r2SCAN calculations performed in the unnamed plane-wave code provide the maximum shift of a host atom and density of states near the Fermi level of the 8 nitrogen vacancies collected here.

| crystal | crystal structure | defect | max. shift of a host atom (Å) | DOS within 0.4 eV of the Fermi level (states/eV per atom) |
|---|---|---|---|---|
| ScHf6N8 | Fm-3m | N vacancy (5-fold site), cell of 59 atoms | 0.124 | 0.171 |
| Zr2Hf4C3N3 | Cm | N vacancy (site 3 of 3), cell of 23 atoms | 0.046 | 0.226 |
| Zr5HfN6 | P2/m | N vacancy (site 2 of 4), cell of 23 atoms | 0.044 | 0.323 |
| WMoN2 | Pmc2_1 | N vacancy (next to 4 Mo and 2 W), cell of 31 atoms | 0.069 | 0.376 |
| Hf2Ti3N5 | I4/mmm | N vacancy (next to 1 Hf and 5 Ti), cell of 49 atoms | 0.095 | 0.376 |
| ZrHf2Ti2N5 | C2/m | N vacancy (next to 2 Hf, 2 Ti and 2 Zr), cell of 29 atoms | 0.056 | 0.400 |
| Ti2VCN2 | P3m1 | N vacancy (next to 3 Ti and 3 V), cell of 23 atoms | 0.083 | 0.434 |
| Ti2N | P4_2/mnm | N vacancy, cell of 23 atoms | 0.068 | 0.558 |

Maximum shift of a host atom and density of states near the Fermi level do not appear to be related in any clear way here.